# Computed electron affinity, ionisation energy and band gap of sheets that contain sulfur

Below are the electron affinity, ionisation energy and band gap of 9 sheets that contain sulfur. All values were calculated with LDA using Quantum ESPRESSO 7.5. Relaxation of the structures had been done with PBE+D3(BJ) in advance.

| crystal | form | electron affinity (eV) | ionisation energy (eV) | band gap (eV) |
|---|---|---|---|---|
| HgSO4 | 2 layers | 5.765 | 7.49 | 1.7 |
| SnS2 | parallel, S over S | 5.597 | 6.90 | 1.3 |
| GaS | single layer | 4.132 | 6.50 | 2.4 |
| HfPtS4 | single layer | 5.449 | 6.19 | 0.7 |
| Sb2S2IBr | single layer | 4.203 | 5.89 | 1.7 |
| MoS2 | 2 layers | 4.498 | 5.65 | 1.1 |
| Sb2S3 | 2 layers | 4.478 | 5.58 | 1.1 |
| PtSnSe2S2 | 2 layers | 5.132 | 5.54 | 0.4 |
| Sb2S2O | single layer | 4.468 | 4.73 | 0.3 |

Band gap ranges from 0.3 eV for Sb2S2O to 2.4 eV for GaS. The table shows a tendency for a higher ionisation energy to go along with a larger band gap. Compared with GaS, HgSO4 has the higher ionisation energy (7.49 eV against 6.50 eV), yet its band gap, at 1.7 eV against 2.4 eV, is smaller.